# Computed volume per atom, density of states near the Fermi level and reflectance at 589 nm for crystals that contain zirconium

The table below lists the volume per atom, density of states near the Fermi level and reflectance at 589 nm of 7 crystals that contain zirconium, all calculated with r2SCAN in VASP.

| crystal | structure | volume per atom (Å³) | DOS within 0.2 eV of the Fermi level (states/eV per atom) | reflectance at 589 nm (%) |
|---|---|---|---|---|
| ZrPdF6 | R-3 | 15.0 | 1.1 | 3 |
| Zr2HfTiN2 | Amm2 | 15.0 | 0.5 | 47 |
| ZrHf2N2 | R3m | 14.0 | 0.3 | 49 |
| Zr2TiTaN2 | Amm2 | 14.5 | 0.4 | 49 |
| Zr2TiNbN2 | Amm2 | 14.5 | 0.4 | 50 |
| Zr2TiMoN2 | Amm2 | 14.1 | 0.5 | 52 |
| ZrN | rock salt | 12.1 | 0.3 | 95 |

The volume per atom and the reflectance at 589 nm pull in opposite directions for most of these crystals, a larger volume per atom generally coming with a lower reflectance at 589 nm. The trend is not without exceptions. The volume per atom of Zr2TiNbN2 is larger than that of ZrHf2N2, 14.5 Å³ compared with 14.0 Å³, but the reflectance at 589 nm of Zr2TiNbN2 is higher: 50 % against 49 %. ZrN has the highest reflectance at 589 nm in the table, 95 %, and ZrPdF6 the lowest reflectance at 589 nm, 3 %.